Calculated mean nearest-neighbour distance, electron affinity and band gap for a set of films with (100) faces

For 9 films with (100) faces, mean nearest-neighbour distance, electron affinity and band gap were calculated with PBEsol in GPAW and are tabulated below.

\begin{tabular}{lrrrrr}
\hline
crystal & crystal structure & film & mean nearest-neighbour distance (Å) & electron affinity (eV) & band gap (eV) \\
\hline
YClO(100) & P4/nmm & 9.7 Å & 2.407 & 1.591 & 4.3 \\
HfTiO4(100) & Pmn2\_1 & 3.9 Å & 1.838 & 3.305 & 4.3 \\
MgCd2S3(100) & Pmn2\_1 & 4.1 Å & 2.406 & 3.697 & 2.5 \\
LiAgSe(100) & P2\_1 & 8.2 Å & 2.517 & 3.454 & 1.6 \\
Ga3Sb2As(100) & Imm2 & 8.4 Å & 2.518 & 4.001 & 0.7 \\
TiSiO4(100) & Cmmm & 9.4 Å & 1.785 & 6.777 & 0.7 \\
AlNO4(100) & P2\_1 & 7.8 Å & 1.413 & 5.750 & 2.2 \\
Zn2HgSeS2(100) & Imm2 & 5.9 Å & 2.334 & 4.084 & 1.6 \\
BaClF(100) & P4/nmm & 10.9 Å & 2.748 & 1.091 & 5.0 \\
\hline
\end{tabular}

Electron affinity and band gap tend to move in opposite directions across the table. Compared with Ga3Sb2As(100), AlNO4(100) has a larger electron affinity, 5.750 eV against 4.001 eV, but a larger band gap, 2.2 eV against 0.7 eV.